### Exercise: density and effective electron mass for a set of crystals of space group C2/c

Here 6 crystals of space group C2/c are set out with their density and effective electron mass. None of these figures is measured: each was computed with WC in SIESTA 5.4.2.

| crystal | density (g/cm³) | electron mass (mₑ) |
|---|---|---|
| VPO5 | 3.4 | 0.92 |
| NbPO5 | 3.8 | 0.84 |
| TaPO5 | 5.5 | 0.81 |
| BaS2 | 3.9 | 0.35 |
| ScInN2 | 6.5 | 0.20 |
| BaSe2 | 5.1 | 0.15 |

The density and the effective electron mass broadly move in opposite directions: the crystals with a higher density are, for the most part, those with a smaller effective electron mass. Compare TaPO5 with BaS2: TaPO5 has the higher density, 5.5 g/cm³ as against 3.9 g/cm³, and yet its effective electron mass (0.81 mₑ) is larger than that of BaS2 (0.35 mₑ). The effective electron mass is largest for VPO5 (0.92 mₑ) and smallest for BaSe2 (0.15 mₑ).